This table records the formation energy and lattice parameter a calculated for 8 crystals of space group Imm2. VASP 6.6.1 was used with MS-B86bl throughout. The mean atomic mass was obtained from the formula of each crystal, not from the calculations.

| crystal | formation energy (eV/atom) | a (Å) | mean atomic mass (u) |
|---|---|---|---|
| HfTaVC3 | -0.63 | 3.13 | 74.40 |
| HfTaNbC3 | -0.74 | 3.19 | 81.40 |
| HfTaMoC3 | -0.48 | 3.16 | 81.90 |
| Zn3Te2Se | -0.49 | 4.24 | 88.39 |
| HfTaWC3 | -0.45 | 3.15 | 96.55 |
| Cd3Te2Se | -0.49 | 4.56 | 111.90 |
| Ag4Au4Sn | -0.07 | 4.11 | 148.67 |
| Hg3Te2Se | -0.20 | 4.57 | 155.99 |

The lattice parameter a ranged from 3.13 Å for HfTaVC3 to 4.57 Å for Hg3Te2Se. Where the lattice parameter a was larger, the mean atomic mass was usually higher too.

HfTaNbC3 and HfTaWC3 went against this. With a lattice parameter a of 3.19 Å, HfTaNbC3 exceeded HfTaWC3, at 3.15 Å, yet the mean atomic mass of HfTaNbC3 was 81.40 u and thus lower than the 96.55 u of HfTaWC3. For Zn3Te2Se 4.24 Å, Cd3Te2Se 4.56 Å, Hg3Te2Se 4.57 Å, where only one element moved down its group, the lattice parameter a increased step by step. Cd3Te2Se and Hg3Te2Se had nearly the same lattice parameter a, 4.56 Å and 4.57 Å, but clearly different mean atomic masses, 111.90 u and 155.99 u. Averaged over the 4 crystals that contain tantalum, the lattice parameter a was 3.16 Å. For the rest it was 4.37 Å.